## Table of band gap, formation energy and elastic constant C11 for crystals that contain sodium

The following 9 crystals that contain sodium are shown with band gap, formation energy and elastic constant C11. The calculations used PW91 and were run in SIESTA 5.4.2.

```
crystal               band gap (eV)  formation energy (eV/atom)  C11 (GPa)
NaTiO3 (P4mm)                 0.000                       -2.40     141.49
Na3BrCl2 (P-6m2)              3.990                       -1.98      39.18
Na3LiBr4 (P-43m)              4.409                       -1.69      15.89
Na3CuCl4 (P-43m)              2.004                       -1.63      27.75
Na3CuBr4 (P-43m)              1.925                       -1.44      24.12
Na3LiI4 (P-43m)               4.024                       -1.43      12.90
NaLiS (half-Heusler)          3.067                       -1.22      64.69
Na3CuI4 (P-43m)               2.360                       -1.21      20.46
NaBiTe2 (R-3m)                1.094                       -0.58      57.04
```

At 141.49 GPa, the elastic constant C11 of NaTiO3 is the highest here. The elastic constant C11 of Na3LiI4, 12.90 GPa, is the lowest. A larger band gap goes with a lower elastic constant C11 in most cases here. One exception is NaLiS against Na3CuBr4. NaLiS has the larger band gap (3.067 eV against 1.925 eV), but its elastic constant C11 is higher: 64.69 GPa against 24.12 GPa. The elastic constant C11 falls steadily in the series Na3CuCl4 27.75 GPa, Na3CuBr4 24.12 GPa, Na3CuI4 20.46 GPa, in which one element moves down its group.

Measured band gaps are usually larger than those calculated with PW91.